Crystals of space group Immm that contain nitrogen, formation energy, lattice parameter a and lattice parameter b

For 12 crystals of space group Immm that contain nitrogen I calculated the formation energy, lattice parameter a and lattice parameter b with SevenNet-0, running the calculations in SevenNet. The table lists the results.

```
crystal     formation energy (eV/atom)   a (Å)  b (Å)
Y2TaN3O                        -1.7559  3.9195  4.040
Zr4HfN5                        -1.7254  3.2509  4.600
Zr4MoN5                        -1.3553  3.2489  4.552
Zr2HfN3                        -1.7391  3.2412  4.590
Hf2NbN3                        -1.5372  3.1735  4.503
Hf2TiNb2N5                     -1.4768  3.1650  4.434
Sc2GaN3                        -1.3371  3.1366  4.477
HfNb2N3                        -1.2432  3.1108  4.430
YAl2N3                         -1.1839  3.0381  4.608
Ti4WN5                         -1.4461  3.0283  4.247
AlW2N3                         -0.4819  2.9330  4.128
TaW2N3                         -0.3750  2.8463  4.202
```

Of all the crystals here, Y2TaN3O has the largest lattice parameter a (3.9195 Å) and TaW2N3 the smallest lattice parameter a (2.8463 Å). I see a tendency for crystals with a larger lattice parameter a to have a lower formation energy, with some exceptions.

This does not hold for Zr4MoN5 and Hf2NbN3: Zr4MoN5 has the larger lattice parameter a of the two, 3.2489 Å against 3.1735 Å, and still the higher formation energy, -1.3553 eV/atom against -1.5372 eV/atom. I see the same kind of exception for Sc2GaN3 and Ti4WN5. With 3.1366 Å, Sc2GaN3 has a larger lattice parameter a than Ti4WN5 with 3.0283 Å, but its formation energy of -1.3371 eV/atom is higher than the -1.4461 eV/atom of Ti4WN5. The 3 crystals that contain tungsten have a mean lattice parameter a of 2.9359 Å, the others one of 3.2538 Å.